Bulk modulus and mean nearest-neighbour distance of crystals of space group P2

This entry collects bulk modulus and mean nearest-neighbour distance of 11 crystals of space group P2. We calculated everything with PET-OMat-S, using UPET 0.3.1. Mean atomic mass is worked out from the formula, not computed in the runs.

```
crystal	mean atomic mass (u)	bulk modulus (GPa)	mean nearest-neighbour distance (Å)
TiNbVSi6	40.0	160	2.529
HfNbVMoO8	45.5	162	2.012
HfMn3Fe3SiGe5	69.4	136	2.510
ZnCdW2O8	56.1	121	1.935
MgZnW2O8	48.8	136	1.918
HfMn3Fe3Si6	52.3	170	2.421
TiV2WO8	38.5	185	1.922
HfTi2SnO8	43.4	171	1.964
TiTaNbSi6	54.5	164	2.571
ZrHfTiMoO8	45.1	169	2.008
Al2Ga2SbAs2P	62.0	61	2.473
```

The bulk modulus runs from 61 GPa for Al2Ga2SbAs2P up to 185 GPa for TiV2WO8. In most cases the crystal with the higher mean atomic mass has the lower bulk modulus. Not every pair follows it. For HfMn3Fe3Si6 the mean atomic mass is 52.3 u and for TiNbVSi6 it is 40.0 u, but the bulk modulus of HfMn3Fe3Si6 (170 GPa) is higher than that of TiNbVSi6 (160 GPa). If we group the 5 crystals that contain titanium on their own, their bulk modulus averages 170 GPa. The others average 131 GPa.